## Density and volume per atom for a set of crystals that contain niobium

Here we give the density and volume per atom of 12 crystals that contain niobium. The values come from PET-MAD-S 1.6 calculations in UPET. Note one point about the mean atomic mass. It is taken from the formula, not calculated.

```
crystal              mean atomic mass (u)  density (g/cm³)  volume per atom (Å³)
ZrNbSi2 (Immm)                       60.1             5.88                16.973
TaNb2Si3C6 (P3m1)                    43.6             5.90                12.260
YNbO4 (P-4m2)                        41.0             5.97                11.398
Zr2Ti4NbN7 (R-3m)                    40.3             6.41                10.457
Nb2CN (P3m1)                         53.0             6.42                13.696
NbAl4Ag2Mo (Pmm2)                    64.1             6.65                15.996
Nb3Al2Mo3C4 (P-3m1)                  55.7             7.13                12.977
Zr2NbN3 (Immm)                       52.9             7.49                11.731
Zr3Nb3Ga2 (Pmm2)                     86.5             7.56                19.006
Nb3Al2Mo3 (Pmm2)                     77.6             7.91                16.287
NbAs (NiAs type)                     83.9             7.95                17.527
Nb3W3C5 (Cm)                         80.9            11.75                11.439
```

The density and the mean atomic mass tend to rise together. A higher density usually comes with a higher mean atomic mass. Compare Zr2Ti4NbN7 and ZrNbSi2: density 6.41 g/cm³ and 5.88 g/cm³, mean atomic mass 40.3 u and 60.1 u. Here the crystal with the higher density has the lower mean atomic mass, against the trend. Density equals mean atomic mass divided by volume per atom. For ZrNbSi2 the mean atomic mass is larger than for Zr2Ti4NbN7. But the volume per atom is larger too, 16.973 Å³ against 10.457 Å³. The volume wins, and ZrNbSi2 is less dense. Compare Zr2NbN3 with Zr3Nb3Ga2. Their density is close, 7.49 g/cm³ and 7.56 g/cm³. But the mean atomic mass is 52.9 u for Zr2NbN3 and 86.5 u for Zr3Nb3Ga2. The density ranges from 5.88 g/cm³ for ZrNbSi2 to 11.75 g/cm³ for Nb3W3C5.